Crystals that contain germanium: calculated Young's modulus, longitudinal speed of sound and volume per atom

This table gives the Young's modulus, longitudinal speed of sound and volume per atom of 13 crystals that contain germanium. Every value was computed with PET-OMAD-S using UPET 0.3.1. Calculations of this kind do not show whether all of these crystals can be made. Some exist only on paper.

```
crystal	structure	Young's modulus (GPa)	longitudinal speed of sound (km/s)	volume per atom (Å³)
GeSn3	P2/m	49.8	3.50	31.66
Si2Ge3Sn3	Pmm2	69.0	4.28	26.19
Si3Ge4Pb	Pmm2	83.4	4.56	23.35
W2Ge	I4/mmm	224.5	4.75	15.15
Si2GeSn	P4/mmm	84.4	4.83	19.64
Cu3AgGe2S6	P1	66.4	4.84	18.78
ZrHfSiGe	Pm	183.0	5.10	17.55
GeSnO4	I4_1/a	145.0	6.16	10.37
W3Si5Ge	Cm	389.2	6.43	13.63
Si8Ge2SnC	P1	123.8	6.53	19.27
HfGeO4	I4_1md	252.8	6.53	10.94
La3Ge2N3O4	Immm	283.2	7.00	12.59
HfSi4GeN8	Pm	141.0	7.45	11.79
```

In general, a higher longitudinal speed of sound goes with a smaller volume per atom in this table. Si8Ge2SnC and W2Ge run against this tendency: Si8Ge2SnC has the higher longitudinal speed of sound of the two (6.53 km/s against 4.75 km/s), yet its volume per atom is larger (19.27 Å³ against 15.15 Å³). Crystals that contain oxygen, 3 in all, reach a mean longitudinal speed of sound of 6.56 km/s. The remaining ones come to 5.23 km/s.